### Calculated effective hole mass, volume per atom and effective electron mass for crystals that contain sulfur

Calculated effective hole mass, volume per atom and effective electron mass of 10 crystals that contain sulfur. Method LDA, program CP2K.

| crystal | hole mass (mₑ) | volume per atom (Å³) | electron mass (mₑ) |
|---|---|---|---|
| Cd3Se2S (Imm2) | 0.139 | 26.443 | 0.05 |
| Al4Te2SeS (P3) | 0.341 | 26.029 | 0.52 |
| BiSBr (Pnma) | 0.603 | 25.851 | 0.36 |
| Al3Ga5Te2Se2S4 (P1) | 0.711 | 24.863 | 0.74 |
| Mg3ZnTeS3 (Amm2) | 0.329 | 23.781 | 0.20 |
| Zn3CdSe3S (R3m) | 0.230 | 22.345 | 0.09 |
| Zn3Cd3SeS5 (P3m1) | 0.306 | 21.952 | 0.12 |
| CaS (rock salt) | 0.446 | 21.883 | 0.37 |
| Al2Ag2SeS3 (C2) | 0.519 | 20.903 | 0.18 |
| MgS (rock salt) | 0.491 | 17.255 | 0.32 |

Volume per atom is largest for Cd3Se2S (26.443 Å³) and smallest for MgS (17.255 Å³). Effective hole mass and volume per atom show no clear relation in this table. 3 crystals contain tellurium. Their mean volume per atom is 24.891 Å³, that of the others 22.376 Å³.

As LDA typically gives slightly smaller volumes than measured, the densities are slightly high.